Results for films with (110) faces: density of states near the Fermi level and work function

We calculated density of states near the Fermi level and work function for 10 films with (110) faces with PBE in SIESTA, and the results are collected in the table below. Structural relaxation was done separately and earlier, with PBEsol.

```
crystal         crystal structure    film  DOS within 0.2 eV of the Fermi level (states/eV per atom)  work function (eV)
AlIr(110)               CsCl type  12.7 Å                                                        0.3                4.90
AlPt(110)               CsCl type   6.5 Å                                                        0.4                4.64
Ta2NbRu3(110)              P4/mmm   4.3 Å                                                        1.2                3.99
Fe3Pd(110)                  Fm-3m   8.3 Å                                                        0.9                4.46
ZnAlIr4B4(110)               C2/m   8.5 Å                                                        0.6                4.35
TiSi(110)               rock salt   5.3 Å                                                        0.8                4.18
AlGaNiRu(110)                P4mm   6.3 Å                                                        0.5                4.58
Ti(110)                       fcc  11.5 Å                                                        1.5                2.64
Ti2AlGa(110)                 Pmmm   4.6 Å                                                        1.5                4.07
Al2RhOs(110)              Heusler  12.7 Å                                                        0.5                4.71
```

Sorting by density of states near the Fermi level mostly sorts by work function in reverse: crystals with a higher density of states near the Fermi level generally show a smaller work function. The trend breaks for Fe3Pd(110) and ZnAlIr4B4(110). With 0.9 states/eV per atom against 0.6 states/eV per atom, the density of states near the Fermi level of Fe3Pd(110) is higher, while its work function of 4.46 eV is larger than the 4.35 eV of ZnAlIr4B4(110). For density of states near the Fermi level, the mean is 1.3 states/eV per atom across the 3 crystals that contain titanium and 0.6 states/eV per atom across the others.